# Worked example with zinc-doped crystals that contain oxygen and their distance to the site's neighbours and substitution energy

In this example we computed the distance to the site's neighbours and substitution energy of 13 zinc-doped crystals that contain oxygen. Every calculation used PET-OMat-S and was run in UPET 0.3.1.

```
crystal    crystal structure                      defect  mean distance to neighbours (Å)  substitution energy (eV)
YCuO2                   R-3m  Zn-doped, cell of 28 atoms                            1.814                       0.1
ScGa2InO6              P-3m1  Zn-doped, cell of 30 atoms                            2.042                       2.4
SrTiO3      cubic perovskite  Zn-doped, cell of 40 atoms                            2.043                       8.4
AlAuO2              P6_3/mmc  Zn-doped, cell of 32 atoms                            2.068                       4.2
NbAlO4                  Pbcn  Zn-doped, cell of 48 atoms                            2.074                       5.5
AlGaAg2O4              P-3m1  Zn-doped, cell of 32 atoms                            2.089                       4.9
AlInO3                   R3c  Zn-doped, cell of 40 atoms                            2.130                       4.8
ScAlGa2O6                 R3  Zn-doped, cell of 40 atoms                            2.139                       2.2
AlGaIn2O6                 R3  Zn-doped, cell of 40 atoms                            2.159                       4.7
Li2TaNbO6                 R3  Zn-doped, cell of 40 atoms                            2.160                       2.0
AlInCu2O4              P-3m1  Zn-doped, cell of 32 atoms                            2.168                       3.6
Li2ZrO3                 C2/c  Zn-doped, cell of 36 atoms                            2.198                       3.4
ScInO3                   R3c  Zn-doped, cell of 40 atoms                            2.218                       1.7
```

The largest distance to the site's neighbours in the table belonged to Zn-doped ScInO3, with 2.218 Å, and the smallest to Zn-doped YCuO2, with 1.814 Å. We also compared the substitution energy with the distance to the site's neighbours, but in this table the two showed no clear relation. Each defect was neutral, and each defect energy was taken relative to the pure elements with which atoms were exchanged.